Here we collect 9 crystals that contain bismuth. For each one the table gives the formation energy and elastic constant C12, calculated with PBEsol using the unnamed code.

```
crystal,structure,formation energy (eV/atom),C12 (GPa)
AlBiO3,R3c,-2.16,120.35
ZrTiCo2Bi2,P-4m2,-0.41,111.69
NaZr2BiO6,R3,-2.65,93.11
Sc2BiP,P6_3/mmc,-1.15,75.61
Li4InAg2Bi,R3m,-0.34,34.43
LiMgBi,half-Heusler,-0.29,29.89
BaSrBiCl,P4/mmm,-1.52,28.79
CaCdBiF,P4/nmm,-1.61,28.08
Ca4Bi2O,I4/mmm,-1.57,25.26
```

The highest elastic constant C12 in the table belongs to AlBiO3 (120.35 GPa). The lowest elastic constant C12 belongs to Ca4Bi2O (25.26 GPa). Sorting by elastic constant C12 does not bring any clear order into formation energy for this set.